Films with (110) faces compared by electron affinity, minimum direct gap and ionisation energy

The following table gives calculated electron affinity, minimum direct gap and ionisation energy for 13 films with (110) faces. The calculations used HSE06@PBE and were carried out in GPAW. The structures used here were first relaxed with PBEsol. The tabulated values were then calculated on those fixed structures.

| crystal | crystal structure | film | electron affinity (eV) | minimum direct gap (eV) | ionisation energy (eV) |
|---|---|---|---|---|---|
| KF(110) | rock salt | 20.6 Å | 0.7 | 6.7 | 7.43 |
| ZrHfO4(110) | I4_1/a | 7.1 Å | 1.4 | 5.6 | 7.01 |
| ZrO2(110) | – | 7 Å, Zr at the surface | 1.9 | 5.2 | 7.12 |
| NaAgCl2(110) | P4/mmm | 8.3 Å | 3.2 | 4.6 | 6.18 |
| LiI(110) | rock salt | 6.3 Å | 2.0 | 4.1 | 6.09 |
| MgSiN2(110) | I-42d | 6.5 Å | 2.5 | 4.0 | 6.16 |
| In2AsP(110) | I-42d | 4.2 Å | 3.3 | 2.3 | 5.58 |
| AlAs(110) | zinc blende | 18.1 Å | 4.2 | 2.2 | 5.74 |
| BN(110) | zinc blende | 3.8 Å | 5.2 | 2.1 | 7.17 |
| CdSe(110) | zinc blende | 10.8 Å | 4.2 | 2.0 | 6.21 |
| AlSb(110) | – | 9 Å, Sb at the surface | 3.9 | 1.8 | 5.15 |
| PtI2(110) | P2_1/c | 10.3 Å | 4.7 | 1.0 | 5.73 |
| K3Sb(110) | Fm-3m | 5.9 Å | 1.9 | 0.6 | 2.46 |

The highest ionisation energy in the table belongs to KF(110), and the lowest ionisation energy belongs to K3Sb(110). Sorting by ionisation energy and by minimum direct gap gives broadly similar orders, since crystals with a higher ionisation energy tend to have a larger minimum direct gap.

When BN(110) and NaAgCl2(110) are compared, the tendency is reversed: BN(110) has the higher ionisation energy, 7.17 eV against 6.18 eV, yet its minimum direct gap is smaller, 2.1 eV against 4.6 eV. Compare ZrO2(110) (ionisation energy 7.12 eV) with BN(110) (ionisation energy 7.17 eV). The ionisation energy is nearly the same, yet the minimum direct gap is 5.2 eV in one case and 2.1 eV in the other.